Here 11 silver-doped crystals that contain tellurium appear with their distance to the site's neighbours and substitution energy, each computed with PBEsol using the unnamed plane-wave code.

| crystal | crystal structure | defect | mean distance to neighbours (Å) | substitution energy (eV) |
|---|---|---|---|---|
| ZnCu2SiTe4 | I-42m | Ag-doped, cell of 32 atoms | 2.704 | 0.6 |
| CdHgTeS | R3m | Ag-doped, cell of 28 atoms | 2.630 | 1.1 |
| CdCu2SnTe2Se2 | Fmm2 | Ag-doped, cell of 32 atoms | 2.652 | 0.1 |
| Zn5Te4Se | R3m | Ag-doped, cell of 40 atoms | 2.686 | 1.2 |
| Zn2HgTe2Se | Cm | Ag-doped, +4.5% biaxial strain in the (10-10) plane, cell of 24 atoms | 2.667 | 0.7 |
| MgZnTe2 | R3m | Ag-doped, cell of 32 atoms | 2.733 | 1.3 |
| ZnHg2Te3 | C2 | Ag-doped, cell of 24 atoms | 2.701 | 0.4 |
| MgCu2GeTe4 | I-42m | Ag-doped, cell of 40 atoms | 2.718 | 0.1 |
| CdHg4Te5 | I-4m2 | Ag-doped, cell of 30 atoms | 2.727 | 0.6 |
| ZnTe | wurtzite | Ag-doped, cell of 36 atoms | 2.700 | 1.2 |
| Cd3Hg3Te4Se2 | P3m1 | Ag-doped, cell of 36 atoms | 2.677 | 1.3 |

Knowing the distance to the site's neighbours tells us little about the substitution energy here. The distance to the site's neighbours barely separates Ag-doped ZnCu2SiTe4 (2.704 Å) from Ag-doped ZnTe (2.700 Å), while the substitution energy does: 0.6 eV against 1.2 eV. We split the table: the 3 crystals that contain copper average 0.3 eV in substitution energy, the others 1.0 eV. Each defect is neutral, and its energy counts the exchanged atoms against the pure elements.